## Crystals of three elements and their calculated elastic constant C11 and c-axis phonon-limited resistivity at 300 K

This table gives the elastic constant C11 and c-axis phonon-limited resistivity at 300 K of 16 crystals of three elements as calculated with PBEsol in the unnamed plane-wave code.

```
crystal   structure  C11 (GPa)  c-axis phonon-limited resistivity at 300 K (μΩ cm)
CaZn3Ga        I4mm      96.39                                                11.0
In2SbP         R-3m      98.18                                                34.8
NiCu2Ag      I4/mmm     204.06                                                 2.2
TiAl5Rh      P4/mmm     224.41                                                21.7
TiAl2Co      P4/mmm     255.28                                                17.6
ZrTiSi        P-62m     266.22                                                17.9
Zr2GaC     P6_3/mmc     280.05                                               102.5
HfTiSi        P-62m     281.74                                                12.8
NbAl2Ru3     P4/mmm     403.44                                                10.1
YHfN2          R-3m     434.20                                                10.0
AlCo2Mo      P4/mmm     447.51                                                 7.4
VAl2Mo5       P-4m2     447.82                                                27.1
Al2WMo5       P-4m2     470.34                                                22.1
Zr3C2N       I4/mmm     482.49                                                14.5
Ta2WN3          P-6     485.58                                                45.5
Ti2VC3       I4/mmm     538.89                                                23.5
```

The c-axis phonon-limited resistivity at 300 K spans from 2.2 μΩ cm for NiCu2Ag to 102.5 μΩ cm for Zr2GaC. In these data the c-axis phonon-limited resistivity at 300 K does not follow the elastic constant C11 in any evident way. Averaged over the 3 crystals that contain carbon, the c-axis phonon-limited resistivity at 300 K is 46.8 μΩ cm, and over the remaining ones it is 18.5 μΩ cm.